## Comparing mean nearest-neighbour distance, Debye temperature and linear thermal expansion coefficient at 300 K across crystals that contain antimony

I calculated the mean nearest-neighbour distance, Debye temperature and linear thermal expansion coefficient at 300 K of 8 crystals that contain antimony with PBEsol. The program used was VASP. The results are collected in the table.

```
crystal,structure,mean nearest-neighbour distance (Å),elastic Debye temperature (K),linear thermal expansion at 300 K (×10⁻⁶/K)
K2AuSb,Cmcm,3.0892,137,33.67
Mg6BiSb3,Cm,2.8808,226,17.34
Sc4SbP3,Pm-3m,2.7053,453,10.75
Sr2CaSbN,P4/mmm,2.7028,345,13.16
Ga3InSb4,P-4m2,2.6772,229,6.42
Al3GaSb4,Pm,2.6585,271,4.53
In2SbP,R3m,2.6192,227,5.60
Al4SbP3,R3m,2.3979,416,0.58
```

- In most cases, a larger mean nearest-neighbour distance goes with a larger linear thermal expansion coefficient at 300 K.
- The trend does not hold for Sc4SbP3 and Sr2CaSbN. Sc4SbP3 has a mean nearest-neighbour distance of 2.7053 Å, while Sr2CaSbN has 2.7028 Å. However, Sc4SbP3 has a linear thermal expansion coefficient at 300 K of 10.75 ×10⁻⁶/K, which is smaller than the 13.16 ×10⁻⁶/K of Sr2CaSbN.
- A mean linear thermal expansion coefficient at 300 K of 5.64 ×10⁻⁶/K is found for the 3 crystals that contain phosphorus. The remaining crystals give a mean of 15.02 ×10⁻⁶/K.
- The linear thermal expansion coefficient at 300 K ranges from 0.58 ×10⁻⁶/K for Al4SbP3 to 33.67 ×10⁻⁶/K for K2AuSb.